Substitution energy and distance to the site's neighbours of point defects in crystals that contain selenium

Below are calculated values of the substitution energy and distance to the site's neighbours for 7 point defects in crystals that contain selenium. The method throughout was PET-OMat-S+D3(BJ), run in UPET.

| crystal | crystal structure | defect | substitution energy (eV) | mean distance to neighbours (Å) |
|---|---|---|---|---|
| In2SeS | Pm | Sb-doped, cell of 32 atoms | 1.9 | 2.7749 |
| GaIn3Se4 | P3m1 | P-doped, cell of 32 atoms | 1.5 | 2.5112 |
| CrWSe2S2 | P3m1 | As-doped, −2% biaxial strain in the (0001) plane, cell of 24 atoms | 1.5 | 2.4429 |
| Sb2TeSe2 | R-3m | P-doped, cell of 35 atoms | 0.9 | 2.8972 |
| ZrHfSe4 | P-3m1 | La-doped, cell of 24 atoms | 0.5 | 2.8839 |
| InSe | P-6m2 | Cl-doped, cell of 32 atoms | -0.3 | 2.7357 |
| WTeSe | P6_3mc | V-doped, −1.5% biaxial strain in the (0001) plane, cell of 24 atoms | -0.7 | 2.5789 |

Distance to the site's neighbours and substitution energy do not appear to be connected in any clear way across these crystals. The distance to the site's neighbours is largest for P-doped Sb2TeSe2 (2.8972 Å) and smallest for As-doped CrWSe2S2 (2.4429 Å).

Neutral defects throughout. The energies assume atoms are exchanged with the pure elements.